Films that contain magnesium: electron affinity, minimum direct gap and ionisation energy

Listed below are the electron affinity, minimum direct gap and ionisation energy of 9 films that contain magnesium. All values were obtained from r2SCAN calculations in VASP. Prior to these calculations, the crystal structures were relaxed with LDA.

| crystal | crystal structure | film | electron affinity (eV) | minimum direct gap (eV) | ionisation energy (eV) |
|---|---|---|---|---|---|
| MgO(001) | rock salt | 10.4 Å | 1.076 | 4.3 | 5.41 |
| MgSiO3(001) | Pnma | 9.5 Å | 2.712 | 4.3 | 7.00 |
| MgSnO3(0001) | R-3 | 18.6 Å | 2.566 | 3.9 | 6.31 |
| MgZn2S3(010) | – | 12 Å, S at the surface | 2.936 | 3.3 | 6.23 |
| MgZn3CdS5(11-20) | R3m | 5.8 Å | 3.170 | 3.1 | 6.28 |
| MgZnSe2(11-20) | R3m | 8.1 Å | 3.253 | 3.0 | 6.22 |
| MgZnO2(11-20) | R3m | 8.0 Å | 3.232 | 2.3 | 5.57 |
| MgZn2TeS2(010) | – | 12 Å, Te at the surface | 3.011 | 1.7 | 4.71 |
| Mg2ZnO3(100) | P2_1/m | 5.1 Å | 5.189 | 1.4 | 6.61 |

Sorting the crystals by ionisation energy does not produce any clear ordering in minimum direct gap. Among the listed crystals, the ionisation energy is highest for MgSiO3(001) (7.00 eV) and lowest for MgZn2TeS2(010) (4.71 eV).